### Formation energies in a set of crystals of space group P4/mmm

The following table holds calculated values. It gives the formation energies for 6 crystals of space group P4/mmm. The calculations used PBE in Quantum ESPRESSO. The mean atomic mass is fixed by the composition. It was not calculated. Whether each of these crystals can be made is not shown by these calculations. Some have so far existed only on paper.

| crystal | mean atomic mass (u) | formation energy (eV/atom) |
|---|---|---|
| Mg2ZrTiO6 | 28.37 | -2.4824 |
| FeCo6Ni7 | 58.59 | 0.1166 |
| Ba2YTi3O8 | 45.37 | -3.0245 |
| AlCo2W | 82.17 | -0.1047 |
| ZnAlAg6 | 92.45 | -0.0428 |
| La2ScFeO6 | 47.46 | -2.8201 |

The formation energy ranges from -3.0245 eV/atom for Ba2YTi3O8 to 0.1166 eV/atom for FeCo6Ni7. As a rule, a higher formation energy goes with a higher mean atomic mass in this table. Mg2ZrTiO6 and Ba2YTi3O8 form an exception. Mg2ZrTiO6 has the higher formation energy of the two, with -2.4824 eV/atom against -3.0245 eV/atom. Its mean atomic mass, however, is lower, with 28.37 u against 45.37 u. Consider the 3 crystals that contain oxygen. Their formation energy has a mean of -2.7757 eV/atom. The other crystals have a mean formation energy of -0.0103 eV/atom.